Below we give the phonon-limited resistivity at 300 K and electron–phonon coupling constant for 9 elemental crystals, as calculated with PBEsol in the unnamed code.

```
crystal        resistivity from phonons at 300 K (μΩ cm)  electron–phonon coupling λ
Nb (bcc)                                           16.39                        1.39
Tc (hcp)                                           13.72                        0.89
Sn (I4_1/amd)                                       9.83                        0.78
Si (I4_1/amd)                                       5.82                        0.67
Ru (R-3m)                                          10.47                        0.56
Sc (R-3m)                                          57.95                        0.53
Al (fcc)                                            2.35                        0.41
Au (I4/mmm)                                         2.38                        0.16
Cu (R-3m)                                           1.89                        0.13
```

A higher phonon-limited resistivity at 300 K mostly goes with a larger electron–phonon coupling constant in this set. The trend does not hold for Sc and Sn. Although the phonon-limited resistivity at 300 K of Sc is higher (57.95 μΩ cm against 9.83 μΩ cm), its electron–phonon coupling constant is smaller (0.53 against 0.78). The largest electron–phonon coupling constant belongs to Nb (1.39) and the smallest electron–phonon coupling constant to Cu (0.13).